The mean nearest-neighbour distance, density and formation energy of crystals of space group I4/mmm that contain sulfur

This table covers 9 crystals of space group I4/mmm that contain sulfur. For each, the mean nearest-neighbour distance, density and formation energy were computed with LDA. VASP 6.6.1 was used.

<table>
<tr><th>crystal</th><th>mean nearest-neighbour distance (Å)</th><th>density (g/cm³)</th><th>formation energy (eV/atom)</th></tr>
<tr><td>Nb2S5</td><td>2.30</td><td>2.476</td><td>-0.56</td></tr>
<tr><td>Mg5SeS4</td><td>2.55</td><td>3.126</td><td>-1.53</td></tr>
<tr><td>Ge5SeS4</td><td>2.62</td><td>4.952</td><td>-0.32</td></tr>
<tr><td>Ge5Te2S3</td><td>2.63</td><td>5.517</td><td>-0.17</td></tr>
<tr><td>Sn3TeS2</td><td>2.85</td><td>5.891</td><td>-0.37</td></tr>
<tr><td>Sn5Te2S3</td><td>2.82</td><td>6.019</td><td>-0.37</td></tr>
<tr><td>Sn4Pb4TeSe3S4</td><td>2.94</td><td>7.161</td><td>-0.48</td></tr>
<tr><td>Sn4Pb4Te3SeS4</td><td>2.98</td><td>7.178</td><td>-0.40</td></tr>
<tr><td>Pb5Te2S3</td><td>2.92</td><td>8.170</td><td>-0.46</td></tr>
</table>

In most cases, a higher density goes with a larger mean nearest-neighbour distance. Exceptions may occur. Sn5Te2S3 is an exception. Its density is higher than that of Sn3TeS2 (6.019 g/cm³ against 5.891 g/cm³). Yet its mean nearest-neighbour distance, 2.82 Å, is smaller than that of Sn3TeS2, 2.85 Å. Slightly smaller volumes than measured are usually obtained with LDA. Densities are accordingly slightly too high.